The table collects calculated band gaps for 10 crystals of space group C222 that contain oxygen. The method was HSE06@PBE, and the program GPAW 26.7.0. The crystal structures had been relaxed beforehand with another method, PBE. The mean atomic mass is not a result of the calculations. It follows directly from the chemical formula.

```
crystal	mean atomic mass (u)	band gap (eV)
Si2CO6	18.2	7.82
ZrSi2O6	27.0	6.73
HfSi2O6	36.7	6.62
GeC2O6	21.4	6.06
ZrHfSi2O8	37.8	5.47
Y2TaNbO8	48.3	4.01
ZrGe3O8	36.4	3.90
HfGe2SnO8	47.5	3.50
Sn2CO6	38.4	3.35
MgZn3Cd2O6	45.1	2.02
```

The largest band gap in the table belongs to Si2CO6, at 7.82 eV, and the smallest to MgZn3Cd2O6, at 2.02 eV. On the whole, the mean atomic mass is lower where the band gap is larger, though the tendency is not without exceptions. The tendency has exceptions. One is Y2TaNbO8, which has a larger band gap than Sn2CO6 (4.01 eV against 3.35 eV) but a mean atomic mass of 48.3 u, higher than the 38.4 u of Sn2CO6. Likewise, ZrHfSi2O8 and ZrGe3O8 do not follow the pattern. The band gap of ZrHfSi2O8 is larger than that of ZrGe3O8 (5.47 eV and 3.90 eV respectively), whereas its mean atomic mass is higher (37.8 u against 36.4 u).